**A comparison of density of states near the Fermi level and work function in films with (11-20) faces**

This table reports calculated density of states near the Fermi level and work function for 14 films with (11-20) faces. All values come from r2SCAN calculations performed in VASP. The crystal structures used in these calculations had previously been relaxed with PBEsol.

```
crystal            crystal structure                    film  DOS within 0.2 eV of the Fermi level (states/eV per atom)  work function (eV)
GaSbP6(11-20)                    R3m                  14.5 Å                                                       0.17                4.98
Si2GeC(11-20)                    R3m                   6.7 Å                                                       0.26                4.64
AlNiCu2(11-20)                  R-3m                   3.9 Å                                                       0.78                4.54
MnSb(11-20)                NiAs type                   6.0 Å                                                       0.41                4.41
NbSi2C3(11-20)                  P3m1                   4.7 Å                                                       0.21                4.39
FeNi(11-20)                  WC type                   7.4 Å                                                       0.76                4.12
In2Bi(11-20)                   P-6m2                   5.4 Å                                                       0.39                4.00
CaSi2(11-20)                       –  8 Å, Ca at the surface                                                       0.30                3.90
Hf3Ta2W5C5(11-20)                  –  8 Å, Ta at the surface                                                       0.51                3.82
LaAl2Ge2(11-20)                    –  8 Å, La at the surface                                                       0.51                3.66
Ta2C(11-20)                        –  8 Å, Ta at the surface                                                       0.57                3.56
SrGaCu2(11-20)                  R-3m                   4.2 Å                                                       0.83                3.23
ZrWN2(11-20)                   P-6m2                   5.5 Å                                                       0.20                3.10
TiAlN2(11-20)                   P3m1                   7.9 Å                                                       0.40                3.01
```

No consistent tendency in the density of states near the Fermi level can be read from the work function for this set of crystals. Among the crystals in the table, GaSbP6(11-20) has the largest work function, at 4.98 eV, and TiAlN2(11-20) has the smallest work function, at 3.01 eV.